Comparing crystals that contain oxygen by density and volume per atom

In this example, MACE 0.3.16 and MACE-MPA-0 were used to calculate the density and volume per atom for 12 crystals that contain oxygen, and the results are collected in the table below. Keep in mind that the mean atomic mass needs no calculation of this kind, since the formula already fixes it.

```
crystal    structure  density (g/cm³)  mean atomic mass (u)  volume per atom (Å³)
LiNbO3          Amm2            3.749                  29.6                13.098
GeTeO4          Cmmm            5.966                  44.0                12.258
ZrNbSnO6        P3m1            6.327                  44.3                11.630
Cu5SnO6         P3m1            5.610                  44.4                13.132
BaTi2SnO6     P4/mmm            5.831                  44.8                12.752
K4Br2O        I4/mmm            2.444                  47.5                32.243
Sr2MgWO6      P4/mbm            6.055                  47.9                13.146
HfTi2WO8          P2            6.290                  48.8                12.893
FeRuSb2O6       Pmm2            5.930                  49.6                13.902
LaScIn2O6        R32            6.149                  51.0                13.758
Ba2LaNbO6       C2/m            6.000                  60.2                16.674
EuBi2ClO4     P4/mmm            7.792                  83.7                17.831
```

One trend stands out: when the volume per atom is larger, the mean atomic mass is in most cases higher too. Not every pair follows it. Compare K4Br2O and LaScIn2O6: the volume per atom of K4Br2O is 32.243 Å³, that of LaScIn2O6 is 13.758 Å³, but for the mean atomic mass we find 47.5 u for K4Br2O and 51.0 u for LaScIn2O6, so the mean atomic mass of K4Br2O is lower. The largest volume per atom belongs to K4Br2O, at 32.243 Å³. At the other end sits ZrNbSnO6, whose volume per atom of 11.630 Å³ is the smallest in the table.